## Calculated minimum direct gap and electron affinity of films that contain barium

For 13 films that contain barium, the minimum direct gap and electron affinity were calculated with HSE06@PBE using GPAW 26.7.0, and the results are given below. Structures used here come from an earlier relaxation with PBEsol.

```
crystal        crystal structure                     film  minimum direct gap (eV)  electron affinity (eV)
BaS(110)                       –  11 Å, Ba at the surface                     2.59                   1.788
Ba3Ca2S5(110)                  –  11 Å, Ca at the surface                     2.55                   2.667
BaNaP(10-10)               P-62m                    6.8 Å                     1.11                   1.895
BaGa2As2(010)             P2_1/c                    4.9 Å                     1.02                   2.728
BaHCl(100)                P4/nmm                    8.7 Å                     4.71                   0.947
BaTa2O6(100)                Pbam                    9.1 Å                     5.32                   2.360
Ba2CdAs2(100)             Cmc2_1                    9.1 Å                     1.07                   2.695
Ba2PbO4(001)              I4/mmm                    6.6 Å                     3.27                   2.060
Ba2SnO4(001)              I4/mmm                   13.3 Å                     4.02                   1.065
BaZrS3(001)                 Pnma                   13.9 Å                     2.09                   4.266
BaLiGaP2(100)              I-4m2                    7.9 Å                     1.07                   3.549
BaIF(100)                 P4/nmm                   13.8 Å                     4.58                   1.223
Ba2AgSb(110)             Heusler                   11.6 Å                     0.70                   2.438
```

The electron affinity and the minimum direct gap tend to move in opposite directions: a larger electron affinity usually goes with a smaller minimum direct gap. The tendency does not hold for BaZrS3(001) and Ba2AgSb(110). Although the electron affinity of BaZrS3(001), 4.266 eV, is larger than that of Ba2AgSb(110), 2.438 eV, its minimum direct gap of 2.09 eV is larger than the 0.70 eV of Ba2AgSb(110). The electron affinity is largest for BaZrS3(001) (4.266 eV) and smallest for BaHCl(100) (0.947 eV).